The table below lists the maximum gap near the Fermi level and substitution energy of 9 phosphorus-doped crystals, all calculated with PBE+D3(BJ) in VASP.

| crystal | crystal structure | defect | max. gap near the Fermi level (eV) | substitution energy (eV) |
|---|---|---|---|---|
| WMoSe3S | P3m1 | P-doped, cell of 24 atoms | 0.53 | 1.09 |
| Mo2SeS3 | P-3m1 | P-doped, cell of 36 atoms | 0.20 | 1.74 |
| Hf4SeS7 | P3m1 | P-doped, cell of 36 atoms | 0.62 | 2.74 |
| WS2 | P6_3/mmc | P-doped, cell of 24 atoms | 0.61 | 1.82 |
| W3MoSe2S6 | Pm | P-doped, cell of 24 atoms | 0.63 | 1.62 |
| MoSeS | Cm | P-doped, cell of 24 atoms | 0.38 | 1.59 |
| SnSeS | Cm | P-doped, cell of 24 atoms | 0.29 | 1.75 |
| HfSeS | P3m1 | P-doped, +1.5% biaxial strain in the (0001) plane, cell of 27 atoms | 0.49 | 2.48 |
| W4SeS7 | P3m1 | P-doped, cell of 48 atoms | 0.57 | 1.22 |

Of the crystals in the table, P-doped W3MoSe2S6 has the largest maximum gap near the Fermi level, at 0.63 eV, and P-doped Mo2SeS3 has the smallest maximum gap near the Fermi level, at 0.20 eV. We see no clear link between the maximum gap near the Fermi level and the substitution energy among these crystals. The defect energies are for neutral defects, with atoms exchanged with the pure elements.